**Results for change in volume per atom, distance to the site's neighbours and density of states near the Fermi level of point defects in crystals that contain antimony**

The change in volume per atom, distance to the site's neighbours and density of states near the Fermi level of 9 point defects in crystals that contain antimony have been calculated with r2SCAN+rVV10, using VASP. The results are collected in the following table.

```
crystal	crystal structure	defect	change in volume (%)	mean distance to neighbours (Å)	DOS within 0.4 eV of the Fermi level (states/eV per atom)
AlAgSb2Te5	P3m1	Ge-doped, cell of 36 atoms	0.6	2.955	0.218
Ag3Sb	Pmmn	25% Si, +2% biaxial strain in the (010) plane	-2.0	2.923	0.238
GaBSb2	R3m	25% Sn	3.6	2.738	0.249
Ge2Sb2Te5	P-3m1	Rh-doped, cell of 36 atoms	-2.0	2.744	0.265
YSb	rock salt	25% Sn	0.2	3.098	0.310
AuSb2	Pa-3	12.5% Sn	-0.6	2.798	0.382
Zr5SiSb3	P6_3/mcm	16.7% Sn	0.2	3.199	0.411
LaPd2Sb2	P4/nmm	25% Ge	-3.7	2.558	0.433
Sb2Te3	Immm	16.7% Bi	1.7	3.176	0.493
```

The distance to the site's neighbours does not follow the density of states near the Fermi level in any clear way here. The density of states near the Fermi level ranges from 0.218 states/eV per atom for Ge-doped AlAgSb2Te5 to 0.493 states/eV per atom for Sb2Te3 with 16.7% Bi.